Mean nearest-neighbour distance and in-plane Young's modulus in single layers

Calculations with Stillinger-Weber in LAMMPS 22 Jul 2025 gave the mean nearest-neighbour distance and in-plane Young's modulus of 9 single layers. The table shows the results.

| crystal | mean nearest-neighbour distance (Å) | in-plane Young's modulus (N/m) |
|---|---|---|
| WMoTe4 | 2.73 | 82.1 |
| W2MoTe6 | 2.73 | 82.7 |
| WTe2 | 2.73 | 83.7 |
| W3Te5Se | 2.65 | 89.3 |
| Mo3Se2S4 | 2.42 | 97.0 |
| MoSe2 | 2.53 | 103.2 |
| W3Te2Se4 | 2.56 | 109.7 |
| W2MoS6 | 2.38 | 114.3 |
| W2MoSe6 | 2.52 | 117.8 |

In most cases, a higher in-plane Young's modulus comes with a smaller mean nearest-neighbour distance. An exception is W3Te2Se4. Its in-plane Young's modulus of 109.7 N/m is higher than the 97.0 N/m of Mo3Se2S4. Its mean nearest-neighbour distance of 2.56 Å is larger than the 2.42 Å of Mo3Se2S4.